The table lists the density and volume per atom of 17 crystals of space group P6_3/mmc that contain sulfur. All values were calculated with PET-OMat-S in UPET.

| crystal | density (g/cm³) | volume per atom (Å³) |
|---|---|---|
| InTlS2 | 6.420 | 24.8 |
| Zr2CS | 6.058 | 15.5 |
| PbS | 6.020 | 33.0 |
| Zr2S | 5.828 | 20.4 |
| LiTaS2 | 5.555 | 18.8 |
| ScTlS2 | 5.527 | 23.5 |
| BaHfS3 | 5.309 | 25.8 |
| BaPdS3 | 4.753 | 23.8 |
| CuS | 4.641 | 17.1 |
| BaSnS3 | 4.369 | 26.8 |
| LiNbS2 | 4.242 | 16.0 |
| BaVS3 | 4.210 | 22.4 |
| BaZrS3 | 4.150 | 26.0 |
| BaTiS3 | 3.997 | 23.4 |
| Na2S | 2.072 | 20.8 |
| NaS | 2.022 | 22.6 |
| NaLiS2 | 1.973 | 19.8 |

Looking at the density and the volume per atom together, we find no clear relation between them. The mean atomic mass divided by the volume per atom gives the density. In units of u and Å³, this ratio times 1.6605 is the density in g/cm³. Taking only the 3 crystals that contain lithium, the mean volume per atom is 18.2 Å³. Taking all the others, it is 23.3 Å³.